# Films that contain manganese: computed net spin moment per atom, density of states near the Fermi level, surface energy and work function

Below are 10 films that contain manganese with their net spin moment per atom, density of states near the Fermi level, surface energy and work function. The values were calculated with PBE, using VASP.

```
crystal        crystal structure    film  net moment per atom (μB)  DOS within 0.2 eV of the Fermi level (states/eV per atom)  surface energy (J/m²)  work function (eV)
VMnO4(100)                  Cmmm  12.7 Å                      0.66                                                       0.34                   0.55                6.36
Nb2MnSi6(001)               C222  13.1 Å                      0.07                                                       0.51                   1.94                3.82
MnCrTe2(110)              P4/mmm  11.5 Å                      2.17                                                       0.52                   0.27                4.17
TaMnSi4(100)                C2/m  11.7 Å                      0.20                                                       0.51                   1.49                4.60
MnGa(110)                 P4/mmm   9.6 Å                      1.43                                                       0.68                   1.39                4.53
MnS(001)               rock salt   5.1 Å                      2.37                                                       0.37                   0.27                4.31
Mn2FeGe(100)                Ama2   6.2 Å                      1.51                                                       1.11                   1.79                4.56
MgMn2Ir(100)                Ama2   4.5 Å                      2.15                                                       0.95                   1.34                4.05
MnSb4(110)                  C2/m   7.9 Å                      0.68                                                       0.55                   0.64                4.54
NbMn(010)                   Cmmm   6.8 Å                      0.59                                                       0.98                   1.89                4.32
```

Crystals with a higher surface energy mostly have a smaller net spin moment per atom, though not without exceptions. Mn2FeGe(100) and VMnO4(100) go against this. The surface energy of Mn2FeGe(100) is higher (1.79 J/m² against 0.55 J/m²), but its net spin moment per atom is larger (1.51 μB against 0.66 μB). MnS(001) has the largest net spin moment per atom in the table (2.37 μB). The smallest net spin moment per atom belongs to Nb2MnSi6(001) (0.07 μB).